Tellurium-doped crystals: calculated maximum gap near the Fermi level, substitution energy and change in volume per atom

We calculated the maximum gap near the Fermi level, substitution energy and change in volume per atom of 18 tellurium-doped crystals with PBEsol in VASP 6.6.1. The results are collected in the table below.

```json
[
  {"crystal": "Cs2YAgCl6", "crystal structure": "Fm-3m", "defect": "Te-doped, cell of 30 atoms", "max. gap near the Fermi level (eV)": 2.32, "substitution energy (eV)": 3.18, "change in volume (%)": 2.14},
  {"crystal": "Li3ClO", "crystal structure": "Pm-3m", "defect": "Te-doped, cell of 40 atoms", "max. gap near the Fermi level (eV)": 3.79, "substitution energy (eV)": 3.79, "change in volume (%)": 3.09},
  {"crystal": "RbYSO", "crystal structure": "Pmm2", "defect": "Te-doped, cell of 32 atoms", "max. gap near the Fermi level (eV)": 1.07, "substitution energy (eV)": 1.26, "change in volume (%)": 2.20},
  {"crystal": "NaSrAs", "crystal structure": "P-62m", "defect": "Te-doped, cell of 27 atoms", "max. gap near the Fermi level (eV)": 0.71, "substitution energy (eV)": 0.24, "change in volume (%)": 2.59},
  {"crystal": "Na2HCl", "crystal structure": "R-3m", "defect": "Te-doped, −0.8% biaxial strain in the (0001) plane, cell of 28 atoms", "max. gap near the Fermi level (eV)": 2.96, "substitution energy (eV)": 4.15, "change in volume (%)": 3.00},
  {"crystal": "SrTiO3", "crystal structure": "cubic perovskite", "defect": "Te-doped, cell of 35 atoms", "max. gap near the Fermi level (eV)": 1.23, "substitution energy (eV)": 7.97, "change in volume (%)": 3.96},
  {"crystal": "BaMg2Bi2", "crystal structure": "P-3m1", "defect": "Te-doped, cell of 30 atoms", "max. gap near the Fermi level (eV)": 0.61, "substitution energy (eV)": -0.50, "change in volume (%)": 0.22},
  {"crystal": "Hf4CoIr3Sb4", "crystal structure": "P-43m", "defect": "Te-doped, cell of 24 atoms", "max. gap near the Fermi level (eV)": 1.05, "substitution energy (eV)": 1.23, "change in volume (%)": 0.31},
  {"crystal": "Na9Sb2P", "crystal structure": "Immm", "defect": "Te-doped, cell of 24 atoms", "max. gap near the Fermi level (eV)": 0.29, "substitution energy (eV)": -0.36, "change in volume (%)": 2.04},
  {"crystal": "Ag3SBr", "crystal structure": "R3", "defect": "Te-doped, cell of 35 atoms", "max. gap near the Fermi level (eV)": 0.52, "substitution energy (eV)": 0.14, "change in volume (%)": 1.68},
  {"crystal": "BaS2", "crystal structure": "C2/c", "defect": "Te-doped, cell of 24 atoms", "max. gap near the Fermi level (eV)": 1.23, "substitution energy (eV)": 0.80, "change in volume (%)": 2.46},
  {"crystal": "ZnCdSeS", "crystal structure": "P3m1", "defect": "Te-doped, cell of 36 atoms", "max. gap near the Fermi level (eV)": 0.64, "substitution energy (eV)": 0.51, "change in volume (%)": 2.05},
  {"crystal": "MgCdS2", "crystal structure": "P3m1", "defect": "Te-doped, cell of 36 atoms", "max. gap near the Fermi level (eV)": 1.81, "substitution energy (eV)": 1.21, "change in volume (%)": 2.06},
  {"crystal": "Cs2PdBr4", "crystal structure": "P4/mmm", "defect": "Te-doped, cell of 28 atoms", "max. gap near the Fermi level (eV)": 0.39, "substitution energy (eV)": 2.24, "change in volume (%)": 0.65},
  {"crystal": "AlGaSbAs", "crystal structure": "R3m", "defect": "Te-doped, cell of 28 atoms", "max. gap near the Fermi level (eV)": 0.49, "substitution energy (eV)": 0.30, "change in volume (%)": 0.74},
  {"crystal": "GaAlP2", "crystal structure": "R3m", "defect": "Te-doped, cell of 28 atoms", "max. gap near the Fermi level (eV)": 1.42, "substitution energy (eV)": 1.35, "change in volume (%)": 2.34},
  {"crystal": "MgSiAs2", "crystal structure": "I-42d", "defect": "Te-doped, cell of 32 atoms", "max. gap near the Fermi level (eV)": 0.98, "substitution energy (eV)": 0.97, "change in volume (%)": 1.68},
  {"crystal": "Sr4As2O", "crystal structure": "I4/mmm", "defect": "Te-doped, cell of 35 atoms", "max. gap near the Fermi level (eV)": 1.16, "substitution energy (eV)": -0.07, "change in volume (%)": 0.95}
]
```

Te-doped Li3ClO has the largest maximum gap near the Fermi level, 3.79 eV. Te-doped Na9Sb2P has the smallest, 0.29 eV. The table shows a tendency for the change in volume per atom to increase with the maximum gap near the Fermi level. Some crystals do not fit this tendency.

Compare Te-doped Hf4CoIr3Sb4 and Te-doped Na9Sb2P. Te-doped Hf4CoIr3Sb4 has the larger maximum gap near the Fermi level, 1.05 eV against 0.29 eV. Its change in volume per atom, however, is smaller: 0.31 % against 2.04 %. If we take the 3 crystals that contain chlorine, their average maximum gap near the Fermi level is 3.02 eV. The remaining crystals average 0.91 eV.